Using VASP, the band gap, density and volume per atom of 9 crystals that contain nitrogen were calculated with PBEsol. The results are tabulated below. Values of mean atomic mass are taken from the formula and were not calculated.

| crystal | structure | mean atomic mass (u) | band gap (eV) | density (g/cm³) | volume per atom (Å³) |
|---|---|---|---|---|---|
| HfMoN2 | Pnnm | 76 | 0.000 | 11.736 | 10.7 |
| Zr2TaC2N | P-3m1 | 67 | 0.000 | 9.414 | 11.8 |
| TiNb4N5 | C2/m | 49 | 0.000 | 7.921 | 10.3 |
| Ti2IN | P-6m2 | 59 | 0.000 | 6.607 | 14.9 |
| AlGa4In2N7 | Imm2 | 45 | 0.808 | 6.106 | 12.3 |
| GaN | R-3m | 42 | 0.772 | 5.860 | 11.9 |
| ScGa2InN4 | P1 | 44 | 1.660 | 5.659 | 13.0 |
| La2C2BrN4Cl | Pm | 47 | 3.273 | 4.914 | 16.0 |
| AlGaPN | Pmc2_1 | 35 | 0.693 | 3.909 | 15.0 |

In general, the band gap is smaller where the density is higher. Not all crystals follow this pattern. For AlGa4In2N7, the density is 6.106 g/cm³ and thus higher than the 3.909 g/cm³ of AlGaPN, while the band gap of AlGa4In2N7 (0.808 eV) is larger than that of AlGaPN (0.693 eV).